Computed maximum atomic spin moment and density of states near the Fermi level for point defects in crystals that contain cobalt

We calculated the maximum atomic spin moment and density of states near the Fermi level of 7 point defects in crystals that contain cobalt with PBEsol in the unnamed plane-wave code. The results are collected in the table.

| crystal | crystal structure | defect | max. spin moment of an atom (μB) | DOS within 0.4 eV of the Fermi level (states/eV per atom) |
|---|---|---|---|---|
| Al6Co3NiRu2 | Pmmm | Ni-on-Al antisite (next to 6 Al, 4 Co, 2 Ni and 2 Ru), cell of 24 atoms | 0.4 | 0.6 |
| CoNiPtRu | P4mm | 12.5% Cu | 1.1 | 1.3 |
| LiCo2 | P6_3/mmc | Co vacancy (site 1 of 2), cell of 35 atoms | 1.8 | 1.0 |
| FeCo5 | Cm | 5% Ru | 2.3 | 1.3 |
| MnCo7 | R-3m | Al-doped, cell of 32 atoms | 2.7 | 1.3 |
| Fe2Co3Ni3 | P-4m2 | Mn-doped, cell of 32 atoms | 2.7 | 1.0 |
| AlFeCo2 | Heusler | Ir-doped, cell of 32 atoms | 2.8 | 0.5 |

The maximum atomic spin moment ranges from 0.4 μB for the Ni-on-Al antisite in Al6Co3NiRu2 to 2.8 μB for Ir-doped AlFeCo2. The maximum atomic spin moment does not follow the density of states near the Fermi level in any clear way here. Crystals that contain iron, 3 in this table, reach a mean maximum atomic spin moment of 2.6 μB. The remaining crystals have a mean of 1.5 μB.